# The transverse speed of sound, Young's modulus and effective electron mass of crystals that contain silicon from calculation

The 8 crystals that contain silicon in the table were treated with r2SCAN in the unnamed code, and their transverse speed of sound, Young's modulus and effective electron mass are given as calculated.

```
crystal     structure  transverse speed of sound (km/s)  Young's modulus (GPa)  electron mass (mₑ)
ZnAg2SiSe4        I-4                              1.72                   44.0               0.138
Si13Ge             R3                              5.16                  164.7               0.263
Si9GeSn2         P31m                              4.04                  137.7               0.287
HfSiGeSnO8       Cmm2                              4.31                  331.2               0.360
HfZn2SiO6          R3                              3.94                  289.9               0.375
ZnSiP2          P-4m2                              4.15                  146.3               0.376
SiGeN2O          P2_1                              4.66                  193.9               0.419
TiSiO4           Cmmm                              6.15                  402.8               0.917
```

No crystal in the table exceeds TiSiO4 in Young's modulus, at 402.8 GPa, and none falls below ZnAg2SiSe4, at 44.0 GPa. Ordered by effective electron mass, the crystals fall roughly into the same order of Young's modulus. ZnSiP2 is an exception: its effective electron mass is larger than that of HfSiGeSnO8 (0.376 mₑ against 0.360 mₑ), yet its Young's modulus is lower (146.3 GPa against 331.2 GPa). Of the crystals listed, 4 contain oxygen. Their Young's modulus averages 304.4 GPa, that of the others 123.2 GPa. HfZn2SiO6 and ZnSiP2 have nearly the same effective electron mass, 0.375 mₑ and 0.376 mₑ, but clearly different values of Young's modulus, 289.9 GPa and 146.3 GPa.